### Calculated net spin moment per atom, formation energy and volume per atom of crystals of space group R-3m

We consider here 13 crystals of space group R-3m, whose net spin moment per atom, formation energy and volume per atom were computed with PBE in VASP and are listed in the table that follows. The mean atomic mass depends only on the formula and is therefore not a calculated quantity.

| crystal | net moment per atom (μB) | formation energy (eV/atom) | mean atomic mass (u) | volume per atom (Å³) |
|---|---|---|---|---|
| Mn4PdPt | 2.832 | 0.324 | 86.9 | 17.01 |
| CoRu4 | 0.284 | 0.155 | 92.6 | 13.33 |
| CrCo10Cu4Sn5 | 0.229 | 0.076 | 74.5 | 13.22 |
| Y2Mn6Fe11 | 1.050 | 0.056 | 59.0 | 12.82 |
| Fe2PI | 0.000 | 0.031 | 67.4 | 17.49 |
| Co2PtRh | 1.168 | 0.021 | 104.0 | 13.25 |
| LaV6Sn5 | 0.000 | −0.179 | 86.5 | 18.96 |
| Ti3Mn2Al2B3 | 0.271 | −0.306 | 34.0 | 12.87 |
| Cr4MoN5 | 1.037 | −0.332 | 37.4 | 9.22 |
| Ta6Mn16Si7 | 0.130 | −0.408 | 74.5 | 12.61 |
| Lu4Ga4Co7Ni3 | 0.295 | −0.420 | 87.1 | 14.56 |
| CoAg2O2 | 0.039 | −0.569 | 61.3 | 12.25 |
| Li3MnNi3O8 | 0.400 | −1.378 | 25.3 | 9.25 |

On the whole, crystals with a larger volume per atom also have a higher mean atomic mass, though the tendency is not without exceptions. Compare Fe2PI with Co2PtRh: the volume per atom is larger for Fe2PI (17.49 Å³, against 13.25 Å³), whereas the mean atomic mass is lower (67.4 u, against 104.0 u). The extremes of volume per atom are found in LaV6Sn5 (18.96 Å³) and Cr4MoN5 (9.22 Å³).